## Notes on point defects in crystals that contain oxygen: distance to the site's neighbours and gap between filled and empty levels

This table gives the distance to the site's neighbours and gap between filled and empty levels of 10 point defects in crystals that contain oxygen. The values are results of calculations with r2SCAN+D3(BJ) in VASP 6.6.1.

\begin{tabular}{lrrrr}
\hline
crystal & crystal structure & defect & mean distance to neighbours (Å) & gap between filled and empty levels (eV) \\
\hline
AgIO4 & I-42m & S-doped, cell of 24 atoms & 1.486 & 0.00 \\
SiO2 & I4/mcm & Ge-doped, cell of 24 atoms & 1.780 & 5.03 \\
CrO3 & Ama2 & 12.5\% Ta & 1.870 & 1.55 \\
ZnCdH4O4 & P2/m & Al-doped, cell of 40 atoms & 1.925 & 0.00 \\
NbCl3O & P-42\_1m & 25\% N & 1.973 & 0.00 \\
In2O3 & Pbcn & 12.5\% Ga & 2.042 & 1.69 \\
PbO & P4/nmm & 12.5\% Ag & 2.132 & 0.53 \\
ZnSn7O8 & Pmm2 & 6.25\% N & 2.172 & 0.00 \\
ZrO2 & CdI2 type & 5.56\% N & 2.186 & 1.06 \\
InBrO & Pmmn & 12.5\% S & 2.576 & 1.05 \\
\hline
\end{tabular}

The table gives no sign of a clear link between the distance to the site's neighbours and the gap between filled and empty levels.